The values in the table were obtained from SevenNet-l3i5 calculations in SevenNet and cover the maximum zone-centre phonon frequency without LO shift, density and mean nearest-neighbour distance of 10 crystals of space group P3m1. No calculation was needed for the mean atomic mass, which followed from the formula.

```
crystal     max. phonon at Γ, no LO shift (cm⁻¹)  density (g/cm³)  mean atomic mass (u)  mean nearest-neighbour distance (Å)
Ge3Sn                                      219.0              5.3                  84.1                               2.5621
In2CoSn                                    225.6              7.8                 101.8                               2.7794
InNiAg                                     250.6              9.2                  93.8                               2.6166
Si5Ge7                                     418.3              4.0                  54.1                               2.4291
YAgSO                                      433.1              4.5                  61.2                               2.2414
MgCd3Cu2O6                                 507.5              5.7                  48.7                               2.0812
YScTi2O6                                   524.8              4.8                  32.6                               2.1096
HfSi2CN2                                   832.7              6.9                  45.8                               1.9875
ZrSi7C8                                    886.9              3.5                  24.0                               1.9145
Si3SnO8                                   1184.7              2.3                  27.6                               1.6389
```

The highest maximum zone-centre phonon frequency without LO shift in the table was found for Si3SnO8 (1184.7 cm⁻¹), the lowest maximum zone-centre phonon frequency without LO shift for Ge3Sn (219.0 cm⁻¹). Across the table, the maximum zone-centre phonon frequency without LO shift was generally lower for crystals whose mean nearest-neighbour distance was larger.

In2CoSn did not follow this tendency. Its mean nearest-neighbour distance was larger than that of Ge3Sn (2.7794 Å against 2.5621 Å), yet its maximum zone-centre phonon frequency without LO shift was higher, at 225.6 cm⁻¹ against 219.0 cm⁻¹. A mean maximum zone-centre phonon frequency without LO shift of 830.6 cm⁻¹ was found for the 4 crystals that contain silicon, and one of 360.1 cm⁻¹ for all others.